# Distance to the site's neighbours, substitution energy and change in volume per atom across point defects in crystals that contain germanium

For 13 point defects in crystals that contain germanium, the table gives the distance to the site's neighbours, substitution energy and change in volume per atom as calculated with MACE-MPA-0 in MACE 0.3.16.

```
crystal     crystal structure                      defect  mean distance to neighbours (Å)  substitution energy (eV)  change in volume (%)
Zn4Si3GeN8                 P1   O-doped, cell of 32 atoms                           1.7818                    −1.855                 0.746
Si9Ge3N16                  P1   O-doped, cell of 28 atoms                           1.8546                    −1.523                 0.716
Si8Ge3C5                  P-4   N-doped, cell of 32 atoms                           2.0381                    −0.771                 0.058
CuIrGeS4                 Imma  Si-doped, cell of 28 atoms                           2.3649                    −0.619                −1.261
Si3Ge2C                    Cm   B-doped, cell of 36 atoms                           2.0467                    −0.318                 0.718
Ge2Sn3C                  P3m1  Al-doped, cell of 24 atoms                           2.4531                    −0.107                −1.955
GeSnTeSe                  R3m   I-doped, cell of 28 atoms                           3.1287                    −0.089                 0.380
Si7Ge                     R3m   P-doped, cell of 32 atoms                           2.3710                    −0.049                −0.861
GeSn                     Imm2  As-doped, cell of 30 atoms                           2.6533                    −0.005                 0.379
SiGe                     R-3m  As-doped, cell of 28 atoms                           2.4679                     0.110                −0.314
SiGe6                      Cm  Al-doped, cell of 28 atoms                           2.4711                     0.259                 0.312
CaCdGeP2               P6_3mc  Au-doped, cell of 30 atoms                           2.5004                     0.437                −0.942
W2MoSi5Ge                  Cm  In-doped, cell of 36 atoms                           2.7164                     1.996                 0.945
```

With 1.996 eV, In-doped W2MoSi5Ge tops the table in substitution energy, and O-doped Zn4Si3GeN8 comes last with −1.855 eV. The data show a broad trend in which the substitution energy is higher where the distance to the site's neighbours is larger. Compared with Al-doped SiGe6, I-doped GeSnTeSe has a larger distance to the site's neighbours (3.1287 Å against 2.4711 Å) but a lower substitution energy (−0.089 eV against 0.259 eV), contrary to the trend.

Each defect is neutral, and its energy refers to exchange of atoms with the pure elements.